Films with (110) faces: band gap and surface energy

Here we look at 8 films with (110) faces. The table shows their band gap and surface energy. We calculated these values with r2SCAN, using VASP 6.6.1.

| crystal | crystal structure | film | band gap (eV) | surface energy (J/m²) |
|---|---|---|---|---|
| Sr2SeS(110) | P4/mmm | 6.2 Å | 3.09 | 0.415 |
| AlN(110) | zinc blende | 4.7 Å | 2.08 | 2.637 |
| Ga2InP3(110) | Cmc2_1 | 11.6 Å | 1.84 | 0.711 |
| LiInO2(110) | I4_1/amd | 4.6 Å | 1.45 | 1.766 |
| InAs(110) | zinc blende | 6.5 Å | 0.72 | 0.613 |
| TiCoBi(110) | half-Heusler | 6.3 Å | 0.15 | 1.585 |
| SnAs(110) | rock salt | 16.2 Å | 0.00 | 0.542 |
| AlGaNi2(110) | Heusler | 8.1 Å | 0.00 | 1.518 |

The surface energy does not rise or fall in any clear way with the band gap. For these crystals, the two seem unrelated. Let us start with the surface energy. AlN(110) has the highest surface energy in the table, at 2.637 J/m². Sr2SeS(110) has the lowest, at 0.415 J/m².